We begin with a table of 15 point defects in crystals that contain magnesium and their gap between filled and empty levels and defect formation energy. The values come from calculations with PBE, carried out in Quantum ESPRESSO 7.5.

| crystal | crystal structure | defect | gap between filled and empty levels (eV) | defect formation energy (eV) |
|---|---|---|---|---|
| MgAlGaO4 | R3m | Al-on-Ga antisite, cell of 28 atoms | 2.944 | -3.2 |
| MgZn3Cd2O6 | P3m1 | Mg-on-Zn antisite (site 2 of 3), cell of 36 atoms | 0.439 | -2.4 |
| YMgAuPb | I-4m2 | Au-on-Pb antisite, −1% biaxial strain in the (001) plane, cell of 32 atoms | 0.000 | -1.2 |
| MgZn2CdS4 | Pm | Mg-on-Zn antisite (site 1 of 2), cell of 32 atoms | 1.999 | -1.2 |
| Mg2Hg3Te4S | Cm | S-on-Te antisite (site 2 of 4), cell of 30 atoms | 0.168 | -0.1 |
| MgZnO2 | P3m1 | H interstitial, cell of 37 atoms | 0.000 | 1.6 |
| MgZn5O6 | P3m1 | Zn interstitial, cell of 37 atoms | 0.000 | 3.3 |
| Mg2ZnCdO4 | Pm | O vacancy (next to 1 Cd, 1 Mg and 2 Zn), cell of 31 atoms | 1.667 | 3.4 |
| MgHgF4 | Cmmm | F vacancy (2-fold site), −0.8% biaxial strain in the (100) plane, cell of 23 atoms | 0.000 | 3.6 |
| MgS | rock salt | S vacancy, cell of 31 atoms | 1.267 | 4.2 |
| MgCr2O4 | I4_1/amd | Cr vacancy, cell of 27 atoms | 0.000 | 4.3 |
| Mg3Zn2O5 | C2/m | O vacancy (next to 3 Mg and 3 Zn), cell of 29 atoms | 2.356 | 4.8 |
| Mg2SiGeO6 | R3 | Ge interstitial, cell of 41 atoms | 1.959 | 7.8 |
| MgZn2O3 | Cm | Mg vacancy (site 1 of 2), cell of 23 atoms | 0.000 | 7.9 |
| MgHfTa2O8 | C2 | Ta vacancy (site 1 of 2), cell of 23 atoms | 0.019 | 16.1 |

In this table the defect formation energy and the gap between filled and empty levels show no clear relation to each other. The defect formation energy ranges from -3.2 eV for the Al-on-Ga antisite in MgAlGaO4 to 16.1 eV for the Ta vacancy in MgHfTa2O8. The Ge interstitial in Mg2SiGeO6 and the Mg vacancy in MgZn2O3 have nearly the same defect formation energy (7.8 eV and 7.9 eV), but clearly different gaps between filled and empty levels: 1.959 eV and 0.000 eV.

Here we consider neutral defects only, and the energies assume that atoms are exchanged with the pure elements.